### Calculated values: volume per atom and formation energy of crystals of space group C2/m that contain selenium

The following 10 crystals of space group C2/m that contain selenium are shown with volume per atom and formation energy. The calculations used PBEsol and were run in the unnamed plane-wave code. The mean atomic mass needs no calculation. The formula alone fixes it.

| crystal | mean atomic mass (u) | volume per atom (Å³) | formation energy (eV/atom) |
|---|---|---|---|
| Pb3Se2S | 135.27 | 27.48 | -0.5426 |
| Zn6SeS5 | 52.63 | 16.22 | -0.5286 |
| BaW2Se6 | 108.76 | 27.50 | -0.6142 |
| HfW2SnSe8 | 108.05 | 23.37 | -0.5300 |
| Hg8Te4Se3S | 149.01 | 24.58 | -0.0714 |
| Sn3Se2S | 91.02 | 25.43 | -0.4494 |
| Zn2SeS | 60.45 | 17.07 | -0.4764 |
| InCuSe2 | 84.08 | 20.21 | -0.2744 |
| Ge3Se2S | 67.98 | 20.67 | -0.2481 |
| GaInSe3 | 84.29 | 24.38 | -0.4080 |

The volume per atom is largest for BaW2Se6 (27.50 Å³) and smallest for Zn6SeS5 (16.22 Å³). Where the mean atomic mass is higher, the volume per atom is mostly larger as well. Not every pair fits. For Hg8Te4Se3S the mean atomic mass is 149.01 u, for BaW2Se6 it is 108.76 u, so Hg8Te4Se3S has the higher mean atomic mass. Its volume per atom, 24.58 Å³, is still smaller than that of BaW2Se6, 27.50 Å³. Going down the group in Ge3Se2S 20.67 Å³, Sn3Se2S 25.43 Å³, Pb3Se2S 27.48 Å³, the volume per atom rises at each step.